The table lists Poisson's ratio and isotopically pure lattice thermal conductivity at 300 K for 6 crystals that contain antimony. All values were obtained from PET-OMAD-S calculations in UPET.

```
crystal       structure  Poisson's ratio  lattice thermal conductivity at 300 K, single isotopes (W/(m K))
InBSbP             P3m1             0.26                                                                25
Al6SbAs4P          P3m1             0.29                                                                24
AlIn2Sb3           Imm2             0.29                                                                10
YNiSb      half-Heusler             0.25                                                                 8
In4Sb3P           P-43m             0.32                                                                 8
YPtSb      half-Heusler             0.29                                                                 6
```

Among all entries, In4Sb3P has the highest Poisson's ratio at 0.32, while YNiSb has the lowest at 0.25. In this set, Poisson's ratio and isotopically pure lattice thermal conductivity at 300 K appear unrelated.